### Volume per atom, density and formation energy for crystals that contain titanium

This table collects calculated volume per atom, density and formation energy for 10 crystals that contain titanium, obtained with MACE-MPA-0 as implemented in MACE 0.3.16. The mean atomic mass is not a result of the calculations but follows directly from the formula.

```
crystal      structure  volume per atom (Å³)  mean atomic mass (u)  density (g/cm³)  formation energy (eV/atom)
TiIrSi           P-62m                 14.54                    89             10.2                       −0.95
TiSnPb2O6       P2_1/c                 13.18                    68              8.5                       −1.99
TiCdNi           P-62m                 15.73                    73              7.7                       −0.09
HfTiSi2         Pmn2_1                 15.93                    71              7.4                       −0.79
BaTi2PbO6         Amm2                 13.31                    54              6.7                       −2.85
SrZrTiPbO6         I-4                 13.45                    53              6.5                       −2.92
Ba4Ti3SnO12        R3m                 13.73                    50              6.1                       −3.00
Ba3Ti2NbO9        Cmmm                 13.60                    50              6.1                       −3.13
Zr4TiSn3O16       Pmm2                 12.77                    43              5.6                       −2.80
TiGeO4            Pmmm                 10.23                    31              5.0                       −2.47
```

On the whole, the volume per atom follows the mean atomic mass, with a higher mean atomic mass usually accompanied by a larger volume per atom. One case against the tendency: TiSnPb2O6, with a higher mean atomic mass than Ba4Ti3SnO12 (68 u against 50 u), has a volume per atom of 13.18 Å³, which is smaller than the 13.73 Å³ of Ba4Ti3SnO12. At 15.93 Å³, the volume per atom of HfTiSi2 is the largest in the table, while TiGeO4 has the smallest, 10.23 Å³. The 7 crystals that contain oxygen have a mean volume per atom of 12.90 Å³, while the others average 15.40 Å³.